14 films with (001) faces are listed below with their mean nearest-neighbour distance, density of states near the Fermi level and band gap. All values were calculated with r2SCAN+rVV10 in the unnamed code.

\begin{tabular}{lrrrrr}
\hline
crystal & crystal structure & film & mean nearest-neighbour distance (Å) & DOS within 0.2 eV of the Fermi level (states/eV per atom) & band gap (eV) \\
\hline
Th2BiSb(001) & – & 13 Å, Bi at the surface & 3.167 & 0.64 & 0.0 \\
NiSn(001) & Pnma & 8.7 Å & 2.517 & 0.63 & 0.0 \\
Cu(001) & fcc & 3.6 Å & 2.458 & 0.32 & 0.0 \\
ZrRuP(001) & Pnma & 7.3 Å & 2.476 & 0.80 & 0.0 \\
Sr2FeO3(001) & Immm & 12.4 Å & 2.158 & 0.20 & 0.0 \\
NiPdSiGe(001) & P2\_1/m & 18.0 Å & 2.344 & 0.34 & 0.0 \\
Th2SnSb(001) & – & 13 Å, Sn at the surface & 3.139 & 0.62 & 0.0 \\
NiSi(001) & Pnma & 11.0 Å & 2.258 & 0.35 & 0.0 \\
ThSb(001) & – & 13 Å, Sb at the surface & 3.153 & 0.67 & 0.0 \\
Hf2Cd(001) & I4/mmm & 6.9 Å & 3.066 & 1.86 & 0.0 \\
ZrAg(001) & P4/nmm & 19.6 Å & 2.885 & 0.87 & 0.0 \\
Hf2TiC3(001) & I4/mmm & 13.5 Å & 2.189 & 0.13 & 0.0 \\
Ga4Ni3(001) & C2/m & 4.6 Å & 2.373 & 0.54 & 0.0 \\
Th2SbAs(001) & – & 13 Å, As at the surface & 3.052 & 0.74 & 0.0 \\
\hline
\end{tabular}

Range of the mean nearest-neighbour distance: from 2.158 Å for Sr2FeO3(001) to 3.167 Å for Th2BiSb(001). In most cases, the density of states near the Fermi level is higher where the mean nearest-neighbour distance is larger. Th2SnSb(001) runs against this: its mean nearest-neighbour distance is larger than that of ZrRuP(001) (3.139 Å against 2.476 Å), yet its density of states near the Fermi level is lower (0.62 states/eV per atom against 0.80 states/eV per atom). Th2BiSb(001) and ZrAg(001) also go against the tendency. The mean nearest-neighbour distance of Th2BiSb(001) is larger (3.167 Å vs. 2.885 Å), but its density of states near the Fermi level (0.64 states/eV per atom) is lower than that of ZrAg(001) (0.87 states/eV per atom).